# A table of transverse speed of sound and longitudinal speed of sound for crystals of space group Cm

For 11 crystals of space group Cm, the transverse speed of sound and longitudinal speed of sound were calculated with PET-OMat-S using UPET 0.3.1, and the results are collected in the following table.

```json
[
  {"crystal": "TaBiSe4", "transverse speed of sound (km/s)": 1.067, "longitudinal speed of sound (km/s)": 1.984},
  {"crystal": "Cd6Te5Se", "transverse speed of sound (km/s)": 1.552, "longitudinal speed of sound (km/s)": 3.123},
  {"crystal": "Li2Pd7Pt7", "transverse speed of sound (km/s)": 1.990, "longitudinal speed of sound (km/s)": 4.116},
  {"crystal": "Be6Te5Se", "transverse speed of sound (km/s)": 2.902, "longitudinal speed of sound (km/s)": 4.797},
  {"crystal": "NiPt3Si4", "transverse speed of sound (km/s)": 2.456, "longitudinal speed of sound (km/s)": 4.881},
  {"crystal": "HfTaSi3Ge", "transverse speed of sound (km/s)": 2.739, "longitudinal speed of sound (km/s)": 5.038},
  {"crystal": "Ta5Nb5Ge6", "transverse speed of sound (km/s)": 3.140, "longitudinal speed of sound (km/s)": 5.481},
  {"crystal": "W5Mo3N8", "transverse speed of sound (km/s)": 3.786, "longitudinal speed of sound (km/s)": 6.632},
  {"crystal": "TaAl2SbO8", "transverse speed of sound (km/s)": 3.740, "longitudinal speed of sound (km/s)": 7.069},
  {"crystal": "Na3LiGe8N12", "transverse speed of sound (km/s)": 4.121, "longitudinal speed of sound (km/s)": 7.105},
  {"crystal": "YSc4InN6", "transverse speed of sound (km/s)": 4.756, "longitudinal speed of sound (km/s)": 8.014}
]
```

Where the longitudinal speed of sound is higher, the transverse speed of sound is mostly higher too. NiPt3Si4 and Be6Te5Se run against this tendency: the longitudinal speed of sound of NiPt3Si4 is higher (4.881 km/s against 4.797 km/s), yet its transverse speed of sound is lower (2.456 km/s against 2.902 km/s).